Calculations with WC in SIESTA provided the elastic constant C44 and Debye temperature of the 13 crystals that contain barium listed here.

| crystal | structure | C44 (GPa) | elastic Debye temperature (K) |
|---|---|---|---|
| BaTiO3 | cubic perovskite | 126.7 | 614.93 |
| BaZrO3 | cubic perovskite | 88.7 | 541.35 |
| BaNbO3 | cubic perovskite | 86.8 | 540.74 |
| BaSrHf2O6 | Fm-3m | 93.4 | 508.99 |
| BaSnO3 | cubic perovskite | 96.2 | 508.83 |
| Ba2ZrPbO6 | P4/mmm | 72.7 | 450.43 |
| BaO | NiAs type | 28.4 | 281.26 |
| BaPbF6 | R-3m | 16.0 | 249.47 |
| BaCu2Se2 | I4/mmm | 14.7 | 222.45 |
| BaAg2Se2 | I4/mmm | 19.0 | 210.35 |
| BaAgBi | P6_3/mmc | 24.2 | 189.81 |
| BaIn3 | Cu3Au type | 23.8 | 187.70 |
| BaAu2O2 | I4_1/amd | 9.8 | 169.31 |

The highest elastic constant C44 belongs to BaTiO3 (126.7 GPa). The lowest belongs to BaAu2O2 (9.8 GPa). The Debye temperature and the elastic constant C44 tend to rise together: a higher Debye temperature usually comes with a higher elastic constant C44. The tendency fails for BaPbF6 and BaAgBi. Although BaPbF6 has the higher Debye temperature, 249.47 K against 189.81 K, its elastic constant C44 of 16.0 GPa is lower than the 24.2 GPa of BaAgBi. Averaged over the 8 crystals that contain oxygen, the elastic constant C44 is 75.3 GPa, compared with 19.5 GPa for the rest.